**Densities of states near the Fermi level for crystals of space group Pm-3n**

Calculated values (WC, FLEUR MaX-R8.1) of the densities of states near the Fermi level are tabulated for 8 crystals of space group Pm-3n. The calculations used structures previously relaxed with PBEsol. The mean atomic mass is not a calculated result. It follows from the formula.

| crystal | DOS within 0.2 eV of the Fermi level (states/eV per atom) | mean atomic mass (u) |
|---|---|---|
| V3Ge | 1.48 | 56.36 |
| Ta3Au | 1.39 | 184.95 |
| Nb3Pt | 1.21 | 118.45 |
| VGa3 | 1.15 | 65.03 |
| Ta3Sn | 1.13 | 165.39 |
| Nb3Os | 0.66 | 117.24 |
| Ga3Pt | 0.39 | 101.06 |
| Al3Pt | 0.32 | 69.01 |

The density of states near the Fermi level of V3Ge, 1.48 states/eV per atom, is the highest density of states near the Fermi level in the table. At the other end stands Al3Pt with 0.32 states/eV per atom. Sorting by the mean atomic mass gives no clear ordering of the density of states near the Fermi level. For Nb3Pt and Nb3Os, the mean atomic masses nearly coincide at 118.45 u and 117.24 u, whereas the density of states near the Fermi level is 1.21 states/eV per atom for Nb3Pt and 0.66 states/eV per atom for Nb3Os.